# Computed net spin moments per atom of selected crystals that contain vanadium

For 6 crystals that contain vanadium, the net spin moments per atom were calculated with r2SCAN, using VASP, and are summarised in the table. Relaxation of the structures had been carried out beforehand with PBE+U. The column of mean atomic mass is derived from the chemical formula alone.

```
crystal,mean atomic mass (u),net moment per atom (μB)
Li3V2SbO6 (C2/m),28.4,0.000
V2OsO6 (P4_2/mnm),43.1,0.536
LiNbVO4 (P4_322),30.7,0.000
VMnAg4O6 (C2/c),52.8,0.333
V2Fe2CoO8 (Cmce),30.8,0.846
CaVCuF6 (P-31c),29.8,0.222
```

The net spin moment per atom and the mean atomic mass tend to rise together, with a larger net spin moment per atom usually accompanied by a higher mean atomic mass. One departure from this is found for V2Fe2CoO8 compared with VMnAg4O6. The net spin moment per atom is larger for V2Fe2CoO8 (0.846 μB against 0.333 μB), but the mean atomic mass is lower (30.8 u against 52.8 u).